Calculated band gaps of crystals that contain barium

Below are band gaps for 7 crystals that contain barium. These are calculated values, obtained with LDA in Elk. The geometries used here come from a prior PBE+D3(BJ) relaxation. Mean atomic mass comes from the chemical formula, not from the calculations. Measured band gaps are usually larger than those from LDA.

\begin{tabular}{lrrr}
\hline
crystal & structure & mean atomic mass (u) & band gap (eV) \\
\hline
Ba3C & P6\_3/mcm & 106.0 & 0.00 \\
BaCl2 & fluorite & 69.4 & 5.21 \\
BaCl2 & CdI2 type & 69.4 & 4.64 \\
BaSe2 & I4/mmm & 98.4 & 0.81 \\
BaCl2 & Pnma & 69.4 & 4.78 \\
BaCl2 & P-62m & 69.4 & 4.29 \\
Ba3Si & P6\_3/mcm & 110.0 & 0.00 \\
\hline
\end{tabular}

Splitting the table, the 4 crystals that contain chlorine average 4.73 eV in band gap. The others average 0.27 eV. Crystals with a larger band gap mostly have a lower mean atomic mass.